### Table of substitution energy, distance to the site's neighbours, change in volume per atom and density of states near the Fermi level for gallium-doped crystals

For 6 gallium-doped crystals, the substitution energy, distance to the site's neighbours, change in volume per atom and density of states near the Fermi level were calculated with BEEF-vdW, using VASP, and are collected in the following table.

```
crystal   crystal structure                      defect  substitution energy (eV)  mean distance to neighbours (Å)  change in volume (%)  DOS within 0.4 eV of the Fermi level (states/eV per atom)
TiTaAl2              P4/mmm  Ga-doped, cell of 32 atoms                      0.10                             2.85                  -0.1                                                      0.623
Ni2Ge              P6_3/mmc  Ga-doped, cell of 36 atoms                     -0.32                             2.57                   0.0                                                      0.605
TiAlCu2             Heusler  Ga-doped, cell of 32 atoms                      0.29                             2.64                   0.0                                                      0.509
InNi3Sn2             P6/mmm  Ga-doped, cell of 36 atoms                     -0.10                             2.59                  -0.8                                                      0.465
AlCo2Si2              P-3m1  Ga-doped, cell of 45 atoms                      0.55                             2.61                   0.7                                                      0.393
Al3Pt2                P-3m1  Ga-doped, cell of 45 atoms                      0.70                             2.63                   0.2                                                      0.205
```

The density of states near the Fermi level is highest for Ga-doped TiTaAl2 (0.623 states/eV per atom) and lowest for Ga-doped Al3Pt2 (0.205 states/eV per atom). The density of states near the Fermi level and the substitution energy broadly run in opposite directions: the crystals with a higher density of states near the Fermi level mostly have a lower substitution energy. Against this tendency, Ga-doped TiTaAl2 has a higher density of states near the Fermi level than Ga-doped Ni2Ge (0.623 states/eV per atom against 0.605 states/eV per atom) and still a higher substitution energy (0.10 eV against -0.32 eV).